Computed maximum atomic spin moment and maximum gap near the Fermi level across point defects in crystals that contain oxygen

Below are 8 point defects in crystals that contain oxygen with their maximum atomic spin moment and maximum gap near the Fermi level, each calculated in SIESTA 5.4.2 using PBE+D3(BJ). A prior relaxation with r2SCAN supplies the structures used here.

```
crystal,crystal structure,defect,max. spin moment of an atom (μB),max. gap near the Fermi level (eV)
BaO,rock salt,"Ba vacancy, cell of 31 atoms",0.260,2.42
MgO,wurtzite,"Mg vacancy, cell of 35 atoms",0.402,3.29
In2O3,R-3c,"Hg-doped, cell of 30 atoms",0.138,0.42
LiNO3,R-3c,"Li vacancy, cell of 29 atoms",0.068,3.03
MgIn2O4,spinel,"In vacancy, cell of 27 atoms",0.483,1.57
SiGe2SnO8,Imm2,"Ge vacancy (site 2 of 2), cell of 35 atoms",0.858,1.75
CdCO3,R-3c,12.5% B,0.202,2.70
SiO2,P2_13,"Si vacancy (site 1 of 2), cell of 23 atoms",0.834,4.78
```

The largest maximum gap near the Fermi level belongs to the Si vacancy in SiO2 (4.78 eV), the smallest to Hg-doped In2O3 (0.42 eV). Sorted by maximum gap near the Fermi level, the crystals show no clear pattern in maximum atomic spin moment.